### Calculated change in volume per atom and distance to the site's neighbours of point defects in crystals that contain niobium

Using UPET 0.3.1 with PET-OMat-S+D3(BJ), the change in volume per atom and distance to the site's neighbours were calculated for 9 point defects in crystals that contain niobium, and the results are gathered in the table.

| crystal | crystal structure | defect | change in volume (%) | mean distance to neighbours (Å) |
|---|---|---|---|---|
| TaNbAl2O8 | Cm | 6.25% P | 2.48 | 2.3932 |
| NbCl4 | C2/m | Te-doped, cell of 30 atoms | 1.04 | 2.6926 |
| NbS3 | P-1 | 12.5% Zr | 0.77 | 2.6089 |
| TaNbAsP | Pc | Hf-doped, cell of 32 atoms | 0.64 | 2.5959 |
| K2NbBiO6 | Fm-3m | W-doped, cell of 40 atoms | -0.24 | 1.9800 |
| ScNbO4 | P2/c | V-doped, cell of 48 atoms | -1.08 | 1.9384 |
| K2TaNbO6 | P4/mmm | Ru-doped, cell of 40 atoms | -1.16 | 1.9741 |
| NbInO4 | P2/c | Ga-doped, cell of 24 atoms | -3.03 | 2.0553 |
| KLiNb2O6 | C2 | Ti-doped, cell of 30 atoms | -3.75 | 1.9607 |

The change in volume per atom and the distance to the site's neighbours tend to rise together, with a larger change in volume per atom generally accompanied by a larger distance to the site's neighbours. TaNbAl2O8 with 6.25% P does not fit this tendency: its change in volume per atom is larger than that of NbS3 with 12.5% Zr (2.48 % against 0.77 %), yet its distance to the site's neighbours is smaller (2.3932 Å against 2.6089 Å). V-doped ScNbO4 and Ga-doped NbInO4 also go against the tendency. With -1.08 %, V-doped ScNbO4 has the larger change in volume per atom of the two (Ga-doped NbInO4: -3.03 %), but its distance to the site's neighbours of 1.9384 Å is smaller than the 2.0553 Å found for Ga-doped NbInO4. The largest change in volume per atom in the table belongs to TaNbAl2O8 with 6.25% P (2.48 %), and the smallest to Ti-doped KLiNb2O6 (-3.75 %). Splitting the table helps here: the 6 crystals that contain oxygen average -1.13 % in change in volume per atom, the remaining ones 0.82 %.